**Table of surface energy, work function and mean nearest-neighbour distance for films with (010) faces that contain copper**

The table lists the surface energy, work function and mean nearest-neighbour distance of 10 films with (010) faces that contain copper, calculated with PBEsol in VASP 6.6.1.

```
crystal         crystal structure    film  surface energy (J/m²)  work function (eV)  mean nearest-neighbour distance (Å)
Hf2NiCu(010)                 Amm2   6.4 Å                   2.07                 3.6                                2.530
Ca2CuO3(010)                 Immm   5.7 Å                   1.31                 3.8                                2.042
CoCuSi2(010)               Pmc2_1  11.3 Å                   1.86                 4.1                                2.286
AlCuAg(010)                  Imm2   7.9 Å                   1.50                 4.1                                2.553
TiAl3CuPt(010)               Amm2   5.5 Å                   1.96                 4.2                                2.597
Al3Cu(010)                   R-3m   4.2 Å                   1.24                 4.5                                2.622
CuAuSn2(010)                 Imm2  15.8 Å                   1.18                 4.5                                2.631
NiCu3(010)                   C2/m   6.3 Å                   2.09                 4.6                                2.418
Al6Ni5Cu(010)                Cmmm  12.2 Å                   1.79                 4.8                                2.451
CoNiCu(010)                  Imm2   7.0 Å                   2.41                 4.9                                2.408
```

Within this table, the work function could not be predicted from the surface energy. Among these crystals, the work function reached its maximum of 4.9 eV for CoNiCu(010) and its minimum of 3.6 eV for Hf2NiCu(010). A similar surface energy did not imply a similar work function: Hf2NiCu(010) (2.07 J/m²) and NiCu3(010) (2.09 J/m²) had values of work function of 3.6 eV and 4.6 eV, respectively.